Mean nearest-neighbour distances for a set of crystals that contain carbon

For 8 crystals that contain carbon, mean nearest-neighbour distances were calculated with MACE at the MACE-MPA-0 level, and the results are collected below. The mean atomic mass is not a calculated result but follows from the formula.

```
crystal               mean nearest-neighbour distance (Å)  mean atomic mass (u)
Ta2C (I4/mcm)                                       2.408                   125
MgSnSeC (I2_12_12_1)                                2.274                    58
Hf4C3O (R-3m)                                       2.259                    96
AlW3C2 (P6_3/mmc)                                   2.235                   100
Si5Sn2C3 (Cm)                                       2.055                    41
Si5SnC6 (Cm)                                        1.915                    28
SrCN2 (R-3m)                                        1.592                    32
ZnCO3 (R-3c)                                        1.468                    25
```

Looking across the table, mean nearest-neighbour distance and mean atomic mass tend to rise together, although the trend is not strict. The trend does not hold for MgSnSeC and AlW3C2. Although MgSnSeC has the larger mean nearest-neighbour distance (2.274 Å against 2.235 Å), its mean atomic mass is lower: 58 u against 100 u. Ranked by mean nearest-neighbour distance, Ta2C stands at the top with 2.408 Å and ZnCO3 at the bottom with 1.468 Å.